## Change in volume per atom, substitution energy and distance to the site's neighbours computed for bromine-doped crystals that contain selenium

Below are change in volume per atom, substitution energy and distance to the site's neighbours of 11 bromine-doped crystals that contain selenium. All values were calculated in VASP with r2SCAN+D3(BJ).

```
crystal    crystal structure                      defect  change in volume (%)  substitution energy (eV)  mean distance to neighbours (Å)
HfSnSeS3                P3m1  Br-doped, cell of 24 atoms                   0.6                      0.45                           2.7753
GaTlTeSe                 R3m  Br-doped, cell of 28 atoms                   0.3                      0.55                           2.6954
VMoTe3Se                P3m1  Br-doped, cell of 24 atoms                  -1.1                      0.01                           2.6106
Se                    P3_121  Br-doped, cell of 27 atoms                   0.0                      0.68                           2.6381
WMo3Se2S6               Pmm2  Br-doped, cell of 24 atoms                   0.1                      1.11                           2.6243
Sn2Se3S                 P2/m  Br-doped, cell of 24 atoms                   1.8                     -0.20                           2.9006
HfTiSe4                P-3m1  Br-doped, cell of 24 atoms                   0.7                     -0.49                           2.7047
GaInSe2                 P3m1  Br-doped, cell of 32 atoms                   0.5                      0.66                           2.8290
Mo2TeSe3               P-6m2  Br-doped, cell of 36 atoms                  -1.0                      0.17                           2.6027
TiSnSeS3                P3m1  Br-doped, cell of 24 atoms                   0.3                     -0.55                           2.6890
WMo3Se4S4                R3m  Br-doped, cell of 24 atoms                   0.4                      1.16                           2.6541
```

Crystals with a larger distance to the site's neighbours mostly have a larger change in volume per atom. Compared with Br-doped HfTiSe4, Br-doped GaInSe2 has the larger distance to the site's neighbours (2.8290 Å against 2.7047 Å), yet its change in volume per atom of 0.5 % is smaller than the 0.7 % of Br-doped HfTiSe4. For the 4 crystals that contain molybdenum, the distance to the site's neighbours averages 2.6229 Å. The remaining crystals average 2.7474 Å. At 2.9006 Å, the distance to the site's neighbours of Br-doped Sn2Se3S is the largest distance to the site's neighbours in the table. At 2.6027 Å, that of Br-doped Mo2TeSe3 is the smallest distance to the site's neighbours. Each defect is neutral, and its energy assumes exchange of atoms with the pure elements.